Crystals of space group Cm: minimum direct gaps

The minimum direct gaps given here for 11 crystals of space group Cm were obtained by calculation, using HSE06@PBE as implemented in GPAW. Before these calculations, all structures were relaxed with a different method, PBEsol. The mean atomic mass depends only on the formula and is listed for reference, not as a calculated result.

```
crystal      mean atomic mass (u)  minimum direct gap (eV)
Al2GaIn3Sb6                   100                      0.7
Zn3Sn2Te4Se                   102                      0.8
Ga2In4As3P3                    76                      0.9
HgPb4SeS4                     124                      1.4
Mg2GeSe2O2                     44                      1.7
InB5As6                        52                      1.7
Si5PbC6                        35                      1.9
MgZn3Hg2S6                     68                      2.0
YAs3O8                         37                      3.1
MgZn2Be2O5                     25                      4.2
CsSrCl3                        65                      6.6
```

As a general tendency, the minimum direct gap is smaller where the mean atomic mass is higher. Compare CsSrCl3 with Si5PbC6. Although CsSrCl3 has the higher mean atomic mass (65 u, against 35 u for Si5PbC6), its minimum direct gap of 6.6 eV is larger than the 1.9 eV of Si5PbC6. The same kind of exception appears for MgZn3Hg2S6 and Mg2GeSe2O2. Although MgZn3Hg2S6 has the higher mean atomic mass, with 68 u against 44 u, the minimum direct gap of MgZn3Hg2S6 is larger, at 2.0 eV compared with 1.7 eV for Mg2GeSe2O2. Averaged over the 3 crystals that contain indium, the minimum direct gap is 1.1 eV. For the remaining crystals the mean is 2.7 eV.